# Longitudinal speed of sound and Debye temperature of crystals of two elements

For this table we took 15 crystals of two elements and ran r2SCAN calculations in GPAW 26.7.0 to get their longitudinal speed of sound and Debye temperature. The mean atomic mass column came from the formulas, not from the calculations.

| crystal | longitudinal speed of sound (km/s) | mean atomic mass (u) | elastic Debye temperature (K) |
|---|---|---|---|
| CdSe (wurtzite) | 3.61 | 95.7 | 181 |
| ZrHf (R-3m) | 3.92 | 134.9 | 237 |
| GeSn (P3m1) | 4.13 | 95.7 | 255 |
| AlSb (wurtzite) | 4.84 | 74.4 | 296 |
| SiGe7 (Amm2) | 5.13 | 67.1 | 340 |
| TaFe3 (Fm-3m) | 4.88 | 87.1 | 350 |
| RuSb2 (Pnnm) | 5.22 | 114.9 | 373 |
| WP (I4_1md) | 5.89 | 107.4 | 442 |
| TaP (WC type) | 5.88 | 106.0 | 451 |
| NbIr3 (Cu3Au type) | 5.76 | 167.4 | 458 |
| ScCo (CsCl type) | 6.19 | 51.9 | 465 |
| CrIr (P4/mmm) | 6.08 | 122.1 | 493 |
| Si7Sn (P-43m) | 7.43 | 39.4 | 525 |
| AlP (rock salt) | 7.90 | 29.0 | 568 |
| WC (WC type) | 7.13 | 97.9 | 657 |

As a tendency rather than a strict rule, the crystals with the higher longitudinal speeds of sound also had the higher Debye temperatures. One exception was WP against NbIr3. WP had the higher longitudinal speed of sound (5.89 km/s against 5.76 km/s), yet its Debye temperature was lower, 442 K against 458 K. The 3 crystals that contain phosphorus had a mean longitudinal speed of sound of 6.56 km/s, compared with 5.36 km/s for the others.